Using PET-OMAD-S in UPET, we calculated the volume per atom and density of 18 crystals that contain silver, and the results are collected in the table below. Mean atomic masses come straight from the formulae rather than from the calculations.

| crystal | structure | volume per atom (Å³) | density (g/cm³) | mean atomic mass (u) |
|---|---|---|---|---|
| Al3Ag | P6_3/mmc | 17.7 | 4.423 | 47.2 |
| AgBS2 | R3m | 15.8 | 4.789 | 45.7 |
| GaAg2BS4 | I-4 | 18.3 | 4.826 | 53.1 |
| LiAl2Ag2 | P4/nmm | 18.5 | 4.967 | 55.3 |
| CsAgPb2I6 | P4/mmm | 46.5 | 5.063 | 141.7 |
| LaMg2Ag | Heusler | 23.6 | 5.189 | 73.8 |
| Ga2CuAgSe4 | Aem2 | 23.0 | 5.648 | 78.3 |
| AlInAg2Te4 | I-4 | 31.6 | 5.706 | 108.5 |
| Rb3Ag3Bi2 | P-6m2 | 34.0 | 6.092 | 124.7 |
| Mg3CdAg4 | Im-3m | 17.8 | 7.209 | 77.1 |
| AlCuAg | C2/m | 14.3 | 7.660 | 66.1 |
| AlCu2Ag | R3m | 13.4 | 8.094 | 65.5 |
| CuAg5Sn6 | R-3 | 21.8 | 8.357 | 109.6 |
| In4Ni6AgPd | Pmm2 | 16.2 | 8.778 | 85.5 |
| CuAgAu4Sn6 | R3 | 21.8 | 10.606 | 139.3 |
| Ag7Pd | Pmm2 | 16.3 | 10.941 | 107.7 |
| Ag2AuSn | P3m1 | 18.8 | 11.732 | 132.9 |
| AgPt3 | I4/mmm | 15.3 | 18.790 | 173.3 |

A higher density tends to go with a higher mean atomic mass in this table. The trend is not without exceptions. The density of AlCu2Ag is higher than that of CsAgPb2I6, 8.094 g/cm³ compared with 5.063 g/cm³, but the mean atomic mass of AlCu2Ag is lower: 65.5 u against 141.7 u. Heavier atoms do not guarantee a denser crystal. CsAgPb2I6 has them, yet its volume per atom, 46.5 Å³, is enough larger than that of AlCu2Ag, 13.4 Å³, to leave it the less dense of the two. Another pair that goes against the trend is In4Ni6AgPd and Rb3Ag3Bi2. Although In4Ni6AgPd has a higher density (8.778 g/cm³, against 6.092 g/cm³ for Rb3Ag3Bi2), its mean atomic mass is lower: 85.5 u as opposed to 124.7 u. One might expect the crystal with heavier atoms to be denser, but Rb3Ag3Bi2 is less dense than In4Ni6AgPd. Its atoms occupy 34.0 Å³ each, against 16.2 Å³, and since density is mass per volume, that difference decides the matter. The density of LiAl2Ag2 (4.967 g/cm³) is close to that of CsAgPb2I6 (5.063 g/cm³), but the mean atomic mass is not: 55.3 u for LiAl2Ag2, 141.7 u for CsAgPb2I6.